# Computed density of states near the Fermi level, formation energy and mean nearest-neighbour distance of crystals that contain palladium

Below are density of states near the Fermi level, formation energy and mean nearest-neighbour distance of 11 crystals that contain palladium, calculated with PBEsol using Quantum ESPRESSO. The mean atomic mass follows directly from each formula and is not a result of the calculations.

| crystal | structure | DOS within 0.2 eV of the Fermi level (states/eV per atom) | formation energy (eV/atom) | mean atomic mass (u) | mean nearest-neighbour distance (Å) |
|---|---|---|---|---|---|
| V6PdPt | Pm-3 | 1.4 | −0.3076 | 75.9 | 2.4372 |
| NaLiPd6 | C2/m | 1.2 | −0.0583 | 83.6 | 2.6960 |
| Mn6PdRu | P-6m2 | 1.1 | −0.0132 | 67.1 | 2.4080 |
| TiPd | P4/nmm | 1.0 | −0.5365 | 77.1 | 2.5947 |
| VPdSi | P4/nmm | 1.0 | −0.1659 | 61.8 | 2.5033 |
| PdPt3 | Fm-3m | 1.0 | 0.0838 | 172.9 | 2.6910 |
| PdPt3Mo2 | Pmm2 | 0.6 | −0.3479 | 147.3 | 2.7099 |
| ZrPdSi2 | Pmc2_1 | 0.5 | −0.5808 | 63.5 | 2.5588 |
| PdRuSi4 | R-3m | 0.3 | −0.3487 | 53.3 | 2.4306 |
| PdPtSn2 | Pmn2_1 | 0.2 | −0.5672 | 134.7 | 2.6570 |
| PdPt3Si3Ge | Pm | 0.2 | −0.6641 | 106.1 | 2.4329 |

The mean nearest-neighbour distance is largest for PdPt3Mo2 and smallest for Mn6PdRu, at 2.7099 Å and 2.4080 Å respectively. As a rule, the entries with a larger mean nearest-neighbour distance are also those with a higher mean atomic mass. Compare ZrPdSi2 with PdPt3Si3Ge. ZrPdSi2 has the larger mean nearest-neighbour distance, 2.5588 Å against 2.4329 Å, and still its mean atomic mass of 63.5 u is lower than the 106.1 u of PdPt3Si3Ge. NaLiPd6 and PdPt3 match closely in mean nearest-neighbour distance (2.6960 Å, 2.6910 Å) and still differ clearly in mean atomic mass (83.6 u, 172.9 u).